Table of product of resistivity and mean free path, volume per atom and basal-plane Drude plasma energy, crystals that contain ruthenium

Listed here are 16 crystals that contain ruthenium together with their product of resistivity and mean free path, volume per atom and basal-plane Drude plasma energy, each calculated with PBE in VASP.

```
crystal   structure  resistivity × mean free path (×10⁻¹⁶ Ω m²)  volume per atom (Å³)  basal-plane Drude plasma energy (eV)
BaRu2P2      I4/mmm                                      24.153                 20.06                                  3.48
TaInCoRu       P4mm                                      18.384                 15.74                                  3.06
Al3Ru2       I4/mmm                                      17.111                 13.81                                  4.73
TiCuRuW        P4mm                                      17.004                 14.62                                  4.00
LaRuSi3        I4mm                                      16.997                 18.22                                  3.72
Ru2Ge3        P-3m1                                      13.692                 16.09                                  4.82
Al2CuRu      P4/mmm                                      12.380                 13.47                                  5.75
Ru2Ge3       I4/mmm                                      12.009                 14.91                                  4.69
Ti2AlRu      P4/mmm                                      11.079                 15.35                                  3.79
NiCu2Ru         R3m                                       7.448                 12.34                                  5.88
Co2CuRu       P-6m2                                       7.029                 12.01                                  5.72
PdRu          P-3m1                                       6.170                 14.49                                  6.74
Co2NiRu      P4/mmm                                       6.037                 11.67                                  5.49
NiRu2Mo       P-6m2                                       5.930                 13.73                                  6.07
Co2NiRu       P-6m2                                       5.862                 11.76                                  6.05
RhRu          P-3m1                                       5.060                 13.92                                  7.74
```

The highest basal-plane Drude plasma energy in the table belongs to RhRu, at 7.74 eV. The lowest belongs to TaInCoRu, at 3.06 eV. On the whole, the product of resistivity and mean free path is smaller where the basal-plane Drude plasma energy is higher, though the tendency is not strict. Al3Ru2 and Ti2AlRu run against this tendency. Al3Ru2 has the higher basal-plane Drude plasma energy of the two (4.73 eV against 3.79 eV), yet its product of resistivity and mean free path is larger (17.111 ×10⁻¹⁶ Ω m² against 11.079 ×10⁻¹⁶ Ω m²). Likewise, NiCu2Ru does not follow the tendency when set beside Co2NiRu (P4/mmm). Its basal-plane Drude plasma energy is higher (5.88 eV against 5.49 eV for Co2NiRu (P4/mmm)), and yet its product of resistivity and mean free path (7.448 ×10⁻¹⁶ Ω m²) is larger than that of Co2NiRu (P4/mmm) (6.037 ×10⁻¹⁶ Ω m²).

With PBE, the calculated volumes are usually somewhat larger than measured, and the densities therefore somewhat smaller.